Here we look at 13 crystals of two elements. For each one, the table gives the birefringence and elastic constant C33, calculated with PBEsol using the unnamed code.

```
crystal  structure  birefringence, extraordinary less ordinary index  C33 (GPa)
SnO2         I-42d                                            0.0000         13
SiO2      P4_12_12                                           -0.0040         44
SiO2        P3_221                                            0.0101         93
BaF2         P-62m                                           -0.0148        105
TiO2        P6_222                                            0.0355        107
BaO      NiAs type                                            0.0597        172
Lu2O3        P-3m1                                           -0.0363        200
Lu2O3         R-3c                                           -0.0646        205
Ge3N4         P31c                                           -0.0110        320
HfO2      P4_2/nmc                                           -0.1112        322
ZrO2      P4_2/mnm                                            0.1397        460
Al2O3         R-3c                                           -0.0108        466
SiC         P6_3mc                                            0.0576        545
```

The crystal with the highest birefringence is ZrO2 (0.1397), and the one with the lowest birefringence is HfO2 (-0.1112). Sorting the crystals by birefringence does not bring any order into the elastic constant C33. In this table, the two properties are not clearly related.